## Computed longitudinal speed of sound, entropy at 298 K and volume per atom of crystals of space group R-3

This table holds the longitudinal speed of sound, entropy at 298 K and volume per atom that I calculated for 13 crystals of space group R-3. The calculations were done with PET-OMAD-S in UPET 0.3.1.

```
crystal    longitudinal speed of sound (km/s)  entropy at 298 K (J/(K·mol of atoms))  volume per atom (Å³)
MgTiO3                                   8.53                                  15.29                10.194
CaSnB2O6                                 6.95                                  15.48                10.988
CaMgGe2O6                                6.93                                  16.14                12.256
MgCdC2O6                                 6.41                                  16.45                10.300
CaZnC2O6                                 6.49                                  17.78                10.655
CaTiO3                                   7.70                                  18.03                11.914
AlGaF6                                   5.20                                  19.63                11.448
AlInF6                                   4.37                                  21.99                12.918
GaInF6                                   3.67                                  24.65                13.377
CdPtF6                                   2.75                                  27.28                13.969
MgTiS3                                   6.29                                  27.55                18.692
Pd3PtAs8                                 4.89                                  30.77                17.936
MgTiSe3                                  4.50                                  35.85                21.644
```

In most cases I see a larger volume per atom go along with a higher entropy at 298 K. This does not hold for MgCdC2O6 and CaSnB2O6. Although MgCdC2O6 has the higher entropy at 298 K (16.45 J/(K·mol of atoms) against 15.48 J/(K·mol of atoms)), its volume per atom of 10.300 Å³ is smaller than that of CaSnB2O6, 10.988 Å³. Likewise, CaZnC2O6 does not follow the tendency when compared with CaMgGe2O6. With 17.78 J/(K·mol of atoms) it has the higher entropy at 298 K (against 16.14 J/(K·mol of atoms) for CaMgGe2O6), while its volume per atom is smaller than that of CaMgGe2O6, at 10.655 Å³ versus 12.256 Å³.